Crystals of three elements: densities of states near the Fermi level

Calculations with PW91 in FLEUR give the densities of states near the Fermi level of the 11 crystals of three elements listed in the table below. The crystal structures had been relaxed beforehand with another method, PBEsol. Unlike the other columns, the mean atomic mass is not calculated but follows from the formula alone.

```json
[
  {"crystal": "SrRuO3 (cubic perovskite)", "DOS within 0.2 eV of the Fermi level (states/eV per atom)": 0.47, "mean atomic mass (u)": 47},
  {"crystal": "CuPd2Bi (P-6m2)", "DOS within 0.2 eV of the Fermi level (states/eV per atom)": 0.43, "mean atomic mass (u)": 121},
  {"crystal": "Mg6SnAs (Amm2)", "DOS within 0.2 eV of the Fermi level (states/eV per atom)": 0.37, "mean atomic mass (u)": 42},
  {"crystal": "Ga2RhRu (P4/mmm)", "DOS within 0.2 eV of the Fermi level (states/eV per atom)": 0.34, "mean atomic mass (u)": 86},
  {"crystal": "Al2CuPt (P2/m)", "DOS within 0.2 eV of the Fermi level (states/eV per atom)": 0.32, "mean atomic mass (u)": 78},
  {"crystal": "Ni4SiGe3 (Pm)", "DOS within 0.2 eV of the Fermi level (states/eV per atom)": 0.30, "mean atomic mass (u)": 60},
  {"crystal": "LaAl3Au (I4mm)", "DOS within 0.2 eV of the Fermi level (states/eV per atom)": 0.26, "mean atomic mass (u)": 83},
  {"crystal": "ZrTiSi4 (Amm2)", "DOS within 0.2 eV of the Fermi level (states/eV per atom)": 0.23, "mean atomic mass (u)": 42},
  {"crystal": "NiPdGe (P4/nmm)", "DOS within 0.2 eV of the Fermi level (states/eV per atom)": 0.16, "mean atomic mass (u)": 79},
  {"crystal": "Al5Rh4Ru (P4/m)", "DOS within 0.2 eV of the Fermi level (states/eV per atom)": 0.16, "mean atomic mass (u)": 65},
  {"crystal": "SrGa2H2 (P-3m1)", "DOS within 0.2 eV of the Fermi level (states/eV per atom)": 0.05, "mean atomic mass (u)": 46}
]
```

The density of states near the Fermi level spans a range from 0.05 states/eV per atom for SrGa2H2 up to 0.47 states/eV per atom for SrRuO3. The mean atomic mass and the density of states near the Fermi level do not appear to be related in any clear way for these crystals.